**Crystals of two elements: maximum zone-centre phonon frequency without LO shift, volume per atom and minimum optical phonon frequency**

The table below lists the maximum zone-centre phonon frequency without LO shift, volume per atom and minimum optical phonon frequency of 12 crystals of two elements. All values were calculated with WC in SIESTA.

\begin{tabular}{lrrr}
\hline
crystal & max. phonon at Γ, no LO shift (cm⁻¹) & volume per atom (Å³) & min. optical phonon at Γ (cm⁻¹) \\
\hline
AlB2 (P6/mmm) & 1002 & 8.63 & 305.89 \\
LiSi2 (CdI2 type) & 483 & 18.28 & 204.57 \\
ScAl2 (cubic Laves) & 484 & 17.86 & 155.82 \\
AuPt3 (Cu3Au type) & 198 & 15.67 & 124.54 \\
La2O3 (P-3m1) & 441 & 16.09 & 110.15 \\
InAg3 (Cu3Au type) & 167 & 18.19 & 102.01 \\
LaAu (Cmcm) & 132 & 26.28 & 60.11 \\
SrIn3 (Cu3Au type) & 141 & 27.45 & 58.18 \\
Al2In (CdI2 type) & 255 & 19.77 & 40.63 \\
Al3In (P-6m2) & 298 & 18.87 & 30.71 \\
SnPb3 (C2/m) & 99 & 29.58 & 23.24 \\
HgSe (wurtzite) & 184 & 29.43 & 19.41 \\
\hline
\end{tabular}

The volume per atom ranged from 8.63 Å³ for AlB2 to 29.58 Å³ for SnPb3. A tendency was apparent for the minimum optical phonon frequency to be lower in crystals whose volume per atom was larger. An exception to this tendency was LiSi2: its volume per atom was larger than that of La2O3 (18.28 Å³ against 16.09 Å³), yet its minimum optical phonon frequency was higher (204.57 cm⁻¹ against 110.15 cm⁻¹).